Using UPET 0.3.1 and PET-OMat-S, the density and mean nearest-neighbour distance were calculated for 9 crystals that contain oxygen, as listed in the table below. Keep in mind that the mean atomic mass comes straight from the formula, not from the calculations.

| crystal | structure | mean atomic mass (u) | density (g/cm³) | mean nearest-neighbour distance (Å) |
|---|---|---|---|---|
| BiFeO3 | cubic perovskite | 63 | 8.5 | 2.13 |
| KMoO4 | I4_1/a | 33 | 3.2 | 1.96 |
| CuCrO2 | R-3m | 37 | 5.3 | 1.90 |
| SnO2 | Pbca | 50 | 6.3 | 2.08 |
| ZrTi2NbO8 | C222 | 34 | 4.3 | 2.00 |
| CaSnB2O6 | R-3 | 28 | 4.0 | 1.56 |
| SnPbO3 | P4mm | 75 | 8.7 | 2.16 |
| VAlO4 | I-4m2 | 24 | 3.7 | 1.89 |
| ScGa2InO6 | R3 | 40 | 5.8 | 2.00 |

SnPbO3 has the largest mean nearest-neighbour distance in the table, at 2.16 Å, and CaSnB2O6 the smallest, at 1.56 Å. A larger mean nearest-neighbour distance tends to come with a higher mean atomic mass in this table. KMoO4 does not fit this tendency. Its mean nearest-neighbour distance is larger than that of CuCrO2 (1.96 Å against 1.90 Å), yet its mean atomic mass is lower (33 u against 37 u).